# Films that contain vanadium, calculated mean nearest-neighbour distance and surface energy

For 13 films that contain vanadium, UPET calculations at the PET-MAD-S 1.6 level give the mean nearest-neighbour distance and surface energy shown below.

```
crystal,crystal structure,film,mean nearest-neighbour distance (Å),surface energy (J/m²)
Ta2V(110),I4/mmm,9.0 Å,2.608,2.7
Ta2V3Si(10-10),P6_3/mmc,4.3 Å,2.426,3.1
Sc2VN3(10-10),P-3m1,10.7 Å,2.047,2.7
NbVO5(010),Cm,9.2 Å,1.735,0.7
TiVCN(110),P4/mmm,8.3 Å,2.018,1.4
LuVO4(001),I4_1/a,5.5 Å,1.793,0.8
VNi2(001),Immm,7.5 Å,2.463,2.8
BiVO4(001),I4_1/a,8.7 Å,1.824,0.5
V2O5(010),Pmmn,17.4 Å,1.687,0.7
TiVSi3Ge(100),C2,6.2 Å,2.477,1.9
VBe2(10-10),P6_3/mmc,11.3 Å,2.236,3.0
Ta2VC3(001),Immm,9.1 Å,2.107,3.6
TaNbVC3(010),Imm2,8.8 Å,2.096,1.5
```

By and large, the crystals with the larger mean nearest-neighbour distance are also those with the higher surface energy. Compare Ta2V(110) with Ta2VC3(001). With 2.608 Å, Ta2V(110) has the larger mean nearest-neighbour distance (against 2.107 Å), yet its surface energy of 2.7 J/m² is lower than the 3.6 J/m² of Ta2VC3(001). TiVSi3Ge(100) likewise runs against the trend. Its mean nearest-neighbour distance of 2.477 Å is larger than the 2.236 Å of VBe2(10-10), while its surface energy of 1.9 J/m² is lower than the 3.0 J/m² of VBe2(10-10). The mean nearest-neighbour distance of Sc2VN3(10-10) (2.047 Å) is close to that of TiVCN(110) (2.018 Å). Their surface energies, 2.7 J/m² and 1.4 J/m², are not.